Calculations with PET-OMat-S in UPET give the lattice parameter b, lattice parameter c and density of 6 crystals of space group Cmmm that contain phosphorus. The table collects the results.

| crystal | b (Å) | c (Å) | density (g/cm³) |
|---|---|---|---|
| TaNb3P4 | 10.165 | 3.5976 | 7.4 |
| HfNi4AsP | 9.903 | 3.6387 | 9.7 |
| NbPSe4 | 8.914 | 3.7139 | 5.1 |
| Al4SbAs2P | 10.725 | 3.7164 | 4.4 |
| Al2In2SbAs2P | 11.157 | 3.8944 | 5.5 |
| In4SbAs2P | 11.573 | 4.0037 | 6.5 |

Crystals with a larger lattice parameter c tend to have a larger lattice parameter b as well. The rule is not strict. Compare NbPSe4 and TaNb3P4. The lattice parameter c of NbPSe4 is larger, at 3.7139 Å against 3.5976 Å. Yet its lattice parameter b is smaller: 8.914 Å against 10.165 Å. Take NbPSe4, with a lattice parameter c of 3.7139 Å, and Al4SbAs2P, with 3.7164 Å. The two are close. The lattice parameter b, at 8.914 Å and 10.725 Å, is not. Consider the 3 crystals that contain antimony. Their mean lattice parameter b is 11.152 Å. The remaining crystals average 9.661 Å. Among these crystals, the lattice parameter b of In4SbAs2P is largest, namely 11.573 Å. That of NbPSe4 is smallest, namely 8.914 Å.